Below are the mean nearest-neighbour distance and density of states near the Fermi level of 11 films that contain silver, each calculated with PBEsol using the unnamed code.

| crystal | crystal structure | film | mean nearest-neighbour distance (Å) | DOS within 0.2 eV of the Fermi level (states/eV per atom) |
|---|---|---|---|---|
| Zr2Ag(001) | – | 12 Å, Zr at the surface | 2.961 | 1.36 |
| TiAl2Ag(110) | P4/mmm | 6.1 Å | 2.757 | 0.91 |
| AgMo(010) | P2_1/m | 8.2 Å | 2.505 | 0.60 |
| YCuAgSi2(100) | – | 8 Å, Ag at the surface | 2.467 | 0.47 |
| NiAg4AuSn2(100) | – | 9 Å, Au at the surface | 2.773 | 0.43 |
| Li2AgAu2(0001) | – | 12 Å, Li at the surface | 2.653 | 0.38 |
| NaCr2Ag3O4(10-10) | – | 10 Å, Na at the surface | 2.033 | 0.35 |
| Cu2AgAu2(0001) | – | 12 Å, Cu at the surface | 2.670 | 0.31 |
| AgAu3(100) | I4/mmm | 4.1 Å | 2.815 | 0.31 |
| Ag3Au2(111) | – | 12 Å, Au at the surface | 2.863 | 0.29 |
| ThAgPO(100) | P4/nmm | 9.9 Å | 2.414 | 0.12 |

I find no clear link between the density of states near the Fermi level and the mean nearest-neighbour distance for these crystals. Zr2Ag(001) has the largest mean nearest-neighbour distance here (2.961 Å), while NaCr2Ag3O4(10-10) has the smallest (2.033 Å).